Computed with LDA (CP2K 2026.2): lattice parameter a and elastic constant C33 for 6 crystals of space group P3m1.

```
crystal      a (Å)  C33 (GPa)
Bi2SbS3     4.0238       55.4
Bi2SbTe3    4.3670       56.5
Bi2SbSe3    4.1439       56.8
ZnPbSe2     3.9897       58.5
Al2InSbAs2  4.1719      122.1
Al2SbAs     4.1359      134.7
```

The highest elastic constant C33 belongs to Al2SbAs (134.7 GPa) and the lowest to Bi2SbS3 (55.4 GPa). There is no clear relation between the elastic constant C33 and the lattice parameter a in this table. Going down the group (Bi2SbS3 55.4 GPa, Bi2SbSe3 56.8 GPa, Bi2SbTe3 56.5 GPa), the elastic constant C33 does not change in one direction.